Below are the longitudinal speed of sound and transverse speed of sound of 11 crystals that contain carbon, all calculated with PET-MAD-S 1.6 using UPET 0.3.1.

| crystal | longitudinal speed of sound (km/s) | transverse speed of sound (km/s) |
|---|---|---|
| TiVCN (P4/mmm) | 8.96 | 5.2 |
| Ca3Hf3Si2C2 (P-4m2) | 5.45 | 3.3 |
| ZrHf5C2N4 (C2/m) | 5.86 | 3.6 |
| Cd2C (antifluorite) | 4.32 | 2.2 |
| NbVBC (P3m1) | 8.63 | 5.2 |
| Si4GeC (Imm2) | 7.82 | 4.5 |
| TaC (P6_3/mmc) | 5.60 | 3.0 |
| Ta2Mo2CN (P2/m) | 5.47 | 2.6 |
| Hf2TiC3 (I4/mmm) | 6.64 | 4.1 |
| Ti8CN3 (P2/m) | 8.58 | 5.0 |
| GePbC2 (P3m1) | 5.44 | 3.2 |

- At the top of the longitudinal speed of sound range is TiVCN with 8.96 km/s, and at the bottom is Cd2C with 4.32 km/s.
- Crystals with a higher transverse speed of sound mostly have a higher longitudinal speed of sound as well.
- An exception to this is Ca3Hf3Si2C2. Its transverse speed of sound (3.3 km/s) is higher than that of TaC (3.0 km/s), yet its longitudinal speed of sound (5.45 km/s) is lower than the 5.60 km/s of TaC.
- I found a further exception in GePbC2 and Ta2Mo2CN. The transverse speed of sound of GePbC2 is higher (3.2 km/s versus 2.6 km/s for Ta2Mo2CN), but its longitudinal speed of sound is lower than that of Ta2Mo2CN (5.44 km/s versus 5.47 km/s).
- The 3 crystals that contain titanium have a mean longitudinal speed of sound of 8.06 km/s, the others a mean of 6.07 km/s.